Calculations with SevenNet-0 in SevenNet gave minimum optical phonon frequency and lattice parameter c for 9 crystals of space group P4mm that contain silver, as tabulated below. Mean atomic mass is taken from the formula and is not an output of the calculations.

```
crystal,min. optical phonon at Γ (cm⁻¹),c (Å),mean atomic mass (u)
ZrAlCuAg,104,7.0332,72.4
Co2NiAg,95,6.9879,71.1
NiCu2Ag,89,7.0393,73.4
NiAgIr2,82,7.7748,137.8
SrYCuAgO5,48,8.1409,47.5
LaAg2BiSe2O2,15,9.5401,94.2
LaInAg2Se2O2,-31,9.4087,82.4
Fe2Co3Ag3,-32,7.5691,76.5
LaAg2SbSe2O2,-65,9.5461,83.3
```

In most pairs of crystals, the one with the larger lattice parameter c has the lower minimum optical phonon frequency. The tendency does not hold for SrYCuAgO5 and Fe2Co3Ag3. With lattice parameter c values of 8.1409 Å and 7.5691 Å, the minimum optical phonon frequency of SrYCuAgO5 is higher: 48 cm⁻¹ against -32 cm⁻¹. Mean minimum optical phonon frequency is -27 cm⁻¹ for the 3 crystals that contain lanthanum and 64 cm⁻¹ for the rest.

Imaginary phonon frequencies appear in the table with a negative sign. One such frequency is enough to show that this form of the structure is not stable.